All entries are calculated values: the volume per atom, formation energy, density and minimum optical phonon frequency of 7 crystals of three elements, computed with MACE-MPA-0 using MACE 0.3.16.

```
crystal    structure  volume per atom (Å³)  formation energy (eV/atom)  density (g/cm³)  min. optical phonon at Γ (cm⁻¹)
AlCuRe2         Pmmm                14.067                        0.20           13.662                           -68.42
Fe3Co4Pd5       Pmmm                13.375                        0.00            9.678                            83.35
ZrWC2           P3m1                14.032                       -0.01            8.849                            39.08
Ti6GaPb         Pm-3                17.369                       -0.17            6.742                            92.35
AlCuRh          Fmmm                13.984                       -0.21            7.656                          -141.56
Ti3Al2Cu        P2/m                15.605                       -0.28            4.631                           107.73
ZrVSi4            P2                14.526                       -0.43            4.849                           128.69
```

With 128.69 cm⁻¹, ZrVSi4 has the highest minimum optical phonon frequency of all entries, whereas the minimum optical phonon frequency of AlCuRh, -141.56 cm⁻¹, is the lowest. Density and minimum optical phonon frequency are negatively correlated in this set: crystals whose density is higher mostly have a lower minimum optical phonon frequency. This does not apply to every pair. Fe3Co4Pd5 has a higher density than AlCuRh (9.678 g/cm³ and 7.656 g/cm³) and nevertheless a higher minimum optical phonon frequency (83.35 cm⁻¹ and -141.56 cm⁻¹). For the crystals that contain copper, 3 in number, the minimum optical phonon frequency averages -34.08 cm⁻¹. The others average 85.87 cm⁻¹. In the table, negative phonon frequencies stand for imaginary frequencies. Where they occur, the structure is not stable in the given form.